### Band gaps of crystals of four elements

The table below lists the band gaps of 7 crystals of four elements, as calculated with r2SCAN+D4 in VASP 6.6.1. The crystal structures had been relaxed with PBE+D3(BJ) before these calculations. Unlike the other columns, the mean atomic mass was not calculated but derived from the formula.

```
crystal            band gap (eV)  mean atomic mass (u)
Bi2Sb2Te3Se3 (Pm)           0.47                128.12
GaIn3Se2S2 (P3m1)           1.04                 79.53
InSbTe2Se (R3m)             0.15                114.15
GaSbTeSe2 (Pm)              0.00                 95.41
In6TeSe4S (Cm)              0.78                 97.04
Bi4Te3Se2S (Pm)             0.80                140.87
CuSbI2Cl2 (P3m1)            0.00                 85.00
```

Within this table, the band gap gives no clear indication of the mean atomic mass. The 3 crystals that contain sulfur have a mean band gap of 0.87 eV, the others one of 0.15 eV.